Crystals with the rock-salt structure that contain nitrogen: lattice parameter a, longitudinal speed of sound and elastic constant C12

Using PBEsol in Quantum ESPRESSO, the lattice parameter a, longitudinal speed of sound and elastic constant C12 were calculated for 8 crystals with the rock-salt structure that contain nitrogen, and these values make up the table below.

| crystal | a (Å) | longitudinal speed of sound (km/s) | C12 (GPa) |
|---|---|---|---|
| AlN | 4.05 | 11.817 | 167 |
| ScN | 4.47 | 9.980 | 106 |
| VN | 4.07 | 9.523 | 169 |
| GaN | 4.22 | 7.728 | 170 |
| YN | 4.86 | 7.583 | 83 |
| TaN | 4.37 | 5.887 | 147 |
| LaN | 5.25 | 5.632 | 83 |
| SnN | 4.84 | 5.192 | 116 |

In most cases, the crystals with a higher elastic constant C12 are the ones whose lattice parameter a is smaller, so the two properties tend to change in opposite directions. One exception can be seen when comparing GaN with AlN. Although GaN has the higher elastic constant C12 (170 GPa against 167 GPa), its lattice parameter a of 4.22 Å is larger than that of AlN, which is 4.05 Å.